# Values of mean nearest-neighbour distance and surface energy across films that contain lead

Below are calculated mean nearest-neighbour distance and surface energy for 17 films that contain lead. The method throughout is PET-OMAD-S, and the code is UPET.

| crystal | crystal structure | film | mean nearest-neighbour distance (Å) | surface energy (J/m²) |
|---|---|---|---|---|
| CdPbSeS(11-20) | R3m | 6.2 Å | 2.5982 | 0.363 |
| GeSnPbC(11-20) | R3m | 4.1 Å | 2.2448 | 0.602 |
| SiGe2Pb(11-20) | R3m | 10.4 Å | 2.4811 | 0.687 |
| SnPb4Se5(11-20) | R-3m | 4.3 Å | 2.7956 | 0.258 |
| Ge2SnPb3C2(11-20) | P3m1 | 4.1 Å | 2.3383 | 0.538 |
| RhPbBi(010) | Ima2 | 13.4 Å | 2.7664 | 0.489 |
| Si2Ge3Pb(100) | I-4m2 | 4.1 Å | 2.5070 | 0.716 |
| Pb3SeS2(001) | Immm | 6.3 Å | 2.9295 | 0.699 |
| Ge2SnPb(11-20) | P3m1 | 6.7 Å | 2.7004 | 0.605 |
| Cd2Pb3Te2S3(11-20) | R3m | 8.4 Å | 2.6956 | 0.264 |
| PbF2(010) | Pnma | 3.9 Å | 2.3125 | 0.219 |
| NaInPtPb(110) | F-43m | 4.9 Å | 2.8098 | 0.265 |
| PtRhPb4(110) | Cmme | 5.1 Å | 2.7175 | 0.620 |
| MgPb2(11-20) | P-6m2 | 3.5 Å | 3.1051 | 0.462 |
| WPbO4(001) | I4_1/a | 6.1 Å | 1.9104 | 0.248 |
| Pb2SeS(110) | P4/mmm | 12.0 Å | 2.7956 | 0.201 |
| Pb5Se3S2(110) | C2/m | 12.3 Å | 2.8132 | 0.424 |

The largest mean nearest-neighbour distance belongs to MgPb2(11-20), with 3.1051 Å, and the smallest mean nearest-neighbour distance to WPbO4(001), with 1.9104 Å. Do not look for a trend between the mean nearest-neighbour distance and the surface energy here, because the table does not show one.